## Table of effective electron mass, density, mean nearest-neighbour distance and minimum direct gap for crystals of four elements

For 13 crystals of four elements, the effective electron mass, density, mean nearest-neighbour distance and minimum direct gap given below were calculated with TPSS using VASP 6.6.1.

| crystal | electron mass (mₑ) | density (g/cm³) | mean nearest-neighbour distance (Å) | minimum direct gap (eV) |
|---|---|---|---|---|
| MgSnSbP (I2_12_12_1) | 0.1 | 4.109 | 2.6419 | 0.53 |
| Al2Ga3InP6 (P3m1) | 0.2 | 3.625 | 2.3915 | 1.08 |
| MgCd2Se2S (P3m1) | 0.2 | 5.644 | 2.7544 | 1.06 |
| GaBPN (P3m1) | 0.2 | 4.371 | 1.7848 | 0.49 |
| Sr2MgTeO6 (Fm-3m) | 0.4 | 5.558 | 2.1197 | 2.55 |
| Rb2AgSbCl6 (Fm-3m) | 0.4 | 3.288 | 2.8930 | 2.46 |
| Ag2GePbTe4 (Ama2) | 0.4 | 6.683 | 2.7351 | 0.53 |
| Sr3Zr2SnO9 (P4/mmm) | 0.4 | 5.514 | 2.2325 | 3.32 |
| LuYSi2O7 (C2) | 0.5 | 5.114 | 1.7409 | 5.06 |
| HfSi2GeO8 (P3) | 0.7 | 3.150 | 1.6596 | 4.81 |
| ZrIn2PbO6 (R32) | 0.8 | 7.563 | 2.1009 | 2.15 |
| Ba3Ti2SnO9 (Amm2) | 1.1 | 6.323 | 2.1273 | 2.75 |
| Zr2HfTiO8 (P1) | 2.7 | 6.556 | 2.0320 | 2.92 |

Where the effective electron mass is larger, the minimum direct gap is usually larger too. ZrIn2PbO6 has a larger effective electron mass than Sr3Zr2SnO9 (0.8 mₑ against 0.4 mₑ), yet its minimum direct gap is smaller, at 2.15 eV against 3.32 eV. LuYSi2O7 shows the largest minimum direct gap in the table (5.06 eV), while GaBPN shows the smallest minimum direct gap (0.49 eV).